### A table of crystals that contain copper and their Grüneisen parameter and Debye temperature

We calculated the Grüneisen parameter and Debye temperature of 7 crystals that contain copper. The method was PET-OMAD-S, and the program was UPET. The results fill the table below.

```
crystal     structure  Grüneisen parameter at 300 K  elastic Debye temperature (K)
AlInCu2Te4        I-4                          0.91                         207.01
GaCuTe2         I-42d                          0.91                         214.93
Y2ZnCu        Heusler                          1.39                         275.10
Al3Cu          I4/mmm                          1.52                         354.56
Sr2CuO3          Immm                          1.55                         437.37
TiAlCu2       Heusler                          1.88                         398.18
NiCu2Hg        P4/mmm                          2.32                         288.71
```

The Debye temperature ranges from 207.01 K for AlInCu2Te4 up to 437.37 K for Sr2CuO3. Sort the crystals by Grüneisen parameter, and the Debye temperature mostly climbs along with it. Not every crystal fits. NiCu2Hg has a larger Grüneisen parameter than Sr2CuO3, 2.32 against 1.55. Yet its Debye temperature is lower, 288.71 K against 437.37 K.